### Crystals with the rock-salt structure and their maximum atomic spin moment, density and mean nearest-neighbour distance

Here we collect the maximum atomic spin moment, density and mean nearest-neighbour distance of 10 crystals with the rock-salt structure. The values come from calculations with r2SCAN+rVV10, run in VASP 6.6.1. The mean atomic mass comes from the chemical formula, not from the calculations.

| crystal | max. spin moment of an atom (μB) | density (g/cm³) | mean nearest-neighbour distance (Å) | mean atomic mass (u) |
|---|---|---|---|---|
| EuTe | 6.6 | 6.78 | 3.25 | 140 |
| MnSe | 4.3 | 5.66 | 2.70 | 67 |
| HoN | 3.9 | 10.47 | 2.42 | 89 |
| FeO | 3.7 | 6.20 | 2.13 | 36 |
| FeS | 3.6 | 4.73 | 2.49 | 44 |
| FeSe | 3.6 | 6.28 | 2.61 | 67 |
| CrN | 2.9 | 5.99 | 2.09 | 33 |
| CoO | 2.7 | 6.73 | 2.10 | 37 |
| NiO | 1.7 | 6.81 | 2.09 | 37 |
| TmSb | 1.6 | 8.20 | 3.09 | 145 |

- There is a trend between the mean atomic mass and the mean nearest-neighbour distance. Crystals with a higher mean atomic mass mostly show a larger mean nearest-neighbour distance.
- An exception is HoN. Its mean atomic mass of 89 u is higher than the 67 u of MnSe. Its mean nearest-neighbour distance of 2.42 Å is smaller than the 2.70 Å of MnSe.
- In the series FeO 2.13 Å, FeS 2.49 Å, FeSe 2.61 Å, one element moves down its group. The mean nearest-neighbour distance increases with each step.